Below are 6 crystals of four elements with their longitudinal speed of sound, mean nearest-neighbour distance and Young's modulus, calculated with PBE using CP2K.

<table>
<tr><th>crystal</th><th>longitudinal speed of sound (km/s)</th><th>mean nearest-neighbour distance (Å)</th><th>Young's modulus (GPa)</th></tr>
<tr><td>ZnCdHgTe3 (P3m1)</td><td>3.1</td><td>2.783</td><td>40</td></tr>
<tr><td>Y4MgZnSe8 (F-43m)</td><td>4.0</td><td>2.666</td><td>40</td></tr>
<tr><td>InSbAsN (P3m1)</td><td>3.9</td><td>2.381</td><td>52</td></tr>
<tr><td>LiRePb2O6 (Fm-3m)</td><td>4.0</td><td>2.101</td><td>97</td></tr>
<tr><td>BaZrSeO2 (P4/mmm)</td><td>5.6</td><td>2.452</td><td>148</td></tr>
<tr><td>AlB2SbP2 (P3m1)</td><td>7.3</td><td>2.140</td><td>181</td></tr>
</table>

Ordering the crystals by rising mean nearest-neighbour distance puts them roughly in order of falling Young's modulus. Compare BaZrSeO2 and InSbAsN. The mean nearest-neighbour distance is 2.452 Å for BaZrSeO2 and 2.381 Å for InSbAsN, so BaZrSeO2 has the larger mean nearest-neighbour distance. Still, its Young's modulus of 148 GPa is higher than the 52 GPa of InSbAsN. The largest mean nearest-neighbour distance belongs to ZnCdHgTe3 (2.783 Å), the smallest mean nearest-neighbour distance to LiRePb2O6 (2.101 Å).